# Computed Fermi velocity and density of states near the Fermi level in crystals that contain silicon

For 13 crystals that contain silicon I calculated the Fermi velocity and density of states near the Fermi level with r2SCAN, using VASP, and the following table sets out the results. For the structures I relied on a prior relaxation with PBE, a separate method from the one behind these numbers. One column differs from the others: the mean atomic mass is given by the formula, not by the calculations.

| crystal | structure | mean Fermi velocity (×10⁵ m/s) | mean atomic mass (u) | DOS within 0.2 eV of the Fermi level (states/eV per atom) |
|---|---|---|---|---|
| CoMoSi | half-Heusler | 1.92 | 60.99 | 1.03 |
| CoRuSi2 | P4mm | 3.09 | 54.04 | 0.54 |
| ZrNbSiC | R3m | 3.52 | 56.06 | 0.68 |
| NbVSiC | R3m | 3.56 | 45.99 | 0.89 |
| TiSiSnC | Pmm2 | 3.78 | 51.67 | 0.41 |
| HfTiSi2 | Cmmm | 4.24 | 70.63 | 0.50 |
| YSi | Cmcm | 4.80 | 58.50 | 0.47 |
| VSi2 | I4/mmm | 5.28 | 35.70 | 0.39 |
| Si2GeC | R3m | 6.23 | 35.20 | 0.18 |
| NiPdSi | half-Heusler | 6.97 | 64.40 | 0.58 |
| AlNi2Si | P4/mmm | 8.08 | 43.11 | 0.26 |
| TaSi2 | I4/mmm | 8.14 | 79.04 | 0.26 |
| SiGe | I-4m2 | 13.74 | 50.36 | 0.35 |

The density of states near the Fermi level ranges from 0.18 states/eV per atom for Si2GeC up to 1.03 states/eV per atom for CoMoSi. If I compare two crystals from the table, the one with the higher Fermi velocity more often than not has the lower density of states near the Fermi level. Not every pair fits. For NiPdSi and TiSiSnC the Fermi velocity is 6.97 ×10⁵ m/s and 3.78 ×10⁵ m/s, the density of states near the Fermi level 0.58 states/eV per atom and 0.41 states/eV per atom, so NiPdSi has the higher density of states near the Fermi level in spite of its higher Fermi velocity. Another exception I want to point out is SiGe against Si2GeC: SiGe has the higher Fermi velocity (13.74 ×10⁵ m/s versus 6.23 ×10⁵ m/s), but its density of states near the Fermi level of 0.35 states/eV per atom is higher than the 0.18 states/eV per atom of Si2GeC.